## Computed densities of states near the Fermi level of selected crystals that contain bismuth

For 12 crystals that contain bismuth, the densities of states near the Fermi level were computed with WC, using FLEUR. The results are given in the table. All structures used here were first relaxed with PBEsol. Keep in mind that the mean atomic mass is taken from the formula and is not an outcome of the calculations.

| crystal | mean atomic mass (u) | DOS within 0.2 eV of the Fermi level (states/eV per atom) |
|---|---|---|
| NiBi2 (P31m) | 159 | 0.430 |
| PtBi2 (P31m) | 204 | 0.387 |
| Au3Bi2Sb (P3m1) | 188 | 0.578 |
| AgBiTe2 (R-3m) | 143 | 0.201 |
| CuAuBi (P4/nmm) | 156 | 0.366 |
| Ni2AuBi (Heusler) | 131 | 0.538 |
| SrBi (Cmcm) | 148 | 0.737 |
| InGeBiTe4 (I-4m2) | 130 | 0.373 |
| LiBi2 (Cmcm) | 142 | 0.413 |
| CaZrPd4Bi2 (R-3m) | 122 | 0.253 |
| AuBiSe2 (P3m1) | 141 | 0.261 |
| Nb6AlBi (Pm-3) | 99 | 1.289 |

We see no clear trend connecting the mean atomic mass to the density of states near the Fermi level here. Nb6AlBi has the highest density of states near the Fermi level in the table (1.289 states/eV per atom), and AgBiTe2 the lowest (0.201 states/eV per atom).